For 13 crystals that contain zinc, the table gives the mean nearest-neighbour distance and formation energy that PBEsol calculations in GPAW 26.7.0 yield. The mean atomic mass in the table follows from the formula rather than from the calculations.

| crystal | mean nearest-neighbour distance (Å) | formation energy (eV/atom) | mean atomic mass (u) |
|---|---|---|---|
| MgZn5S6 (R3) | 2.33 | -0.9201 | 45.30 |
| ZnCd2SeS2 (Imm2) | 2.41 | -0.6616 | 72.22 |
| Zn4Cu2AuPt (Pmmm) | 2.61 | -0.2410 | 97.58 |
| Zr6ZnPt (Pm-3) | 2.76 | -0.3596 | 100.98 |
| ZnHg3 (Fm-3m) | 3.03 | 0.1037 | 166.79 |
| Zn3Cd2HgS6 (P3m1) | 2.38 | -0.6325 | 67.83 |
| MgZn2Se3 (Imm2) | 2.46 | -0.8396 | 65.33 |
| Mg5ZnTe6 (P31m) | 2.72 | -0.7431 | 79.38 |
| Zn2Cd3Hg3Se8 (Cmm2) | 2.53 | -0.4551 | 106.35 |
| ZnCo3NiCu3 (P-6m2) | 2.46 | 0.0732 | 61.44 |
| ZnCd7S8 (P3m1) | 2.48 | -0.6517 | 69.30 |
| Zn2Ag (I4/mcm) | 2.59 | 0.1247 | 79.54 |
| Mn3ZnF8 (P-42m) | 2.06 | -2.1752 | 31.85 |

- The smallest mean nearest-neighbour distance belongs to Mn3ZnF8 (2.06 Å), the largest mean nearest-neighbour distance to ZnHg3 (3.03 Å).
- Crystals with a higher mean atomic mass mostly have a larger mean nearest-neighbour distance as well.
- The tendency does not hold for Zn2Cd3Hg3Se8 and Mg5ZnTe6. Although Zn2Cd3Hg3Se8 has a higher mean atomic mass (106.35 u against 79.38 u), its mean nearest-neighbour distance is smaller than that of Mg5ZnTe6 (2.53 Å against 2.72 Å).